### Comparing elastic constant C12, shear modulus and elastic constant C13 across crystals that contain aluminium

We used SevenNet with SevenNet-l3i5 to calculate the elastic constant C12, shear modulus and elastic constant C13 of 12 crystals that contain aluminium. The table shows what came out. The mean atomic mass column is simply worked out from each formula.

| crystal | C12 (GPa) | mean atomic mass (u) | shear modulus (GPa) | C13 (GPa) |
|---|---|---|---|---|
| MnAlCoCu (P4mm) | 161 | 51.10 | 55.93 | 100.8 |
| La2LuAlO6 (R-3) | 126 | 57.58 | 61.19 | 97.8 |
| Ta4AlGeC2 (P-6m2) | 124 | 105.93 | 74.46 | 140.1 |
| LiAlSn2O6 (R3) | 108 | 36.73 | 77.06 | 74.5 |
| AlFeBi2O6 (R3) | 99 | 59.68 | 56.96 | 37.9 |
| Al3NiAg (P3m1) | 95 | 49.50 | 38.14 | 82.2 |
| Al4Co (R-3m) | 86 | 33.37 | 26.78 | 68.7 |
| Al8CoNi3 (P4/mmm) | 86 | 37.57 | 27.32 | 88.8 |
| EuAl9CoPd (P-6m2) | 84 | 46.68 | 24.31 | 62.1 |
| Al4CuRu (R-3m) | 76 | 45.42 | 22.29 | 74.8 |
| ScAlSe3 (P6_3/mmc) | 66 | 61.77 | 20.09 | 45.1 |
| Al3AgAs2Se2 (P-4m2) | 30 | 62.08 | 15.09 | 45.8 |

- Ta4AlGeC2 comes out with the highest elastic constant C13 in the table, 140.1 GPa, while AlFeBi2O6 has the lowest, 37.9 GPa.
- Most of the time, the crystals whose elastic constant C13 is higher are also the ones whose elastic constant C12 is higher.
- This does not hold for Al4CuRu and AlFeBi2O6, though: the elastic constant C13 of Al4CuRu is higher (74.8 GPa compared with 37.9 GPa), yet its elastic constant C12 is lower than that of AlFeBi2O6 (76 GPa compared with 99 GPa).